The band gap, electron affinity and ionisation energy given here for 8 films with (010) faces that contain arsenic are computed values. They come from PBE+D3(BJ) calculations carried out with SIESTA. The crystal structures were relaxed beforehand with PBE.

```
crystal          crystal structure   film  band gap (eV)  electron affinity (eV)  ionisation energy (eV)
Ca4LiGaAs4(010)                 Cm  8.5 Å          0.536                    3.00                    3.53
GaIn2Sb2As(010)                 Cm  9.0 Å          0.893                    3.72                    4.61
AlGa2Sb2As(010)               Imm2  4.3 Å          1.176                    3.61                    4.79
Ga5Sb2As3(010)                  Cm  4.2 Å          1.349                    3.61                    4.96
In5As2P3(010)                   Cm  8.6 Å          1.179                    3.81                    4.99
Ga3AlAs4(010)                   Cm  6.1 Å          0.380                    4.63                    5.01
Al4SbAsP2(010)                  Cm  6.1 Å          0.165                    4.90                    5.07
Al2GaAsP2(010)                Imm2  5.9 Å          0.335                    4.84                    5.17
```

There is a tendency for ionisation energy and electron affinity to move in the same direction. Crystals with a higher ionisation energy mostly show a larger electron affinity. Compare Ga5Sb2As3(010) with GaIn2Sb2As(010). The ionisation energy is 4.96 eV for Ga5Sb2As3(010) and 4.61 eV for GaIn2Sb2As(010). The electron affinity, however, is 3.61 eV for Ga5Sb2As3(010) and 3.72 eV for GaIn2Sb2As(010), so that of Ga5Sb2As3(010) is smaller. The ionisation energy of Al2GaAsP2(010) is the highest in this set, at 5.17 eV. At the other end, Ca4LiGaAs4(010) has an ionisation energy of 3.53 eV. Ga5Sb2As3(010) and Ga3AlAs4(010) have nearly the same ionisation energy, at 4.96 eV and 5.01 eV. Their electron affinities differ clearly, at 3.61 eV and 4.63 eV.